**Films that contain silver: calculated ionisation energy, minimum direct gap and electron affinity**

The table below lists the ionisation energy, minimum direct gap and electron affinity of 6 films that contain silver, calculated with PBE0@PBE in GPAW. The geometries used here were obtained from an earlier relaxation with r2SCAN.

```
crystal        crystal structure    film  ionisation energy (eV)  minimum direct gap (eV)  electron affinity (eV)
BaAgAs(11-20)           P6_3/mmc   9.0 Å                    4.07                    1.568                    2.50
TlAgSe(010)                 Pnma   6.9 Å                    5.76                    2.350                    3.41
Ag3PS4(100)               Pmn2_1  11.3 Å                    6.80                    3.638                    3.16
AgCl(001)              rock salt  11.1 Å                    7.14                    4.559                    3.78
AgGaS2(110)                I-42d   8.0 Å                    7.22                    3.693                    3.59
AgReO4(001)               I4_1/a  11.6 Å                    8.89                    4.689                    4.40
```

Crystals with a larger electron affinity generally have a larger minimum direct gap as well, although the trend is not without exceptions. TlAgSe(010) and Ag3PS4(100) go against this tendency. TlAgSe(010) has the larger electron affinity (3.41 eV against 3.16 eV), yet its minimum direct gap is smaller (2.350 eV against 3.638 eV). At 4.40 eV, the electron affinity of AgReO4(001) is the largest in the set. At the other end, BaAgAs(11-20) has an electron affinity of 2.50 eV.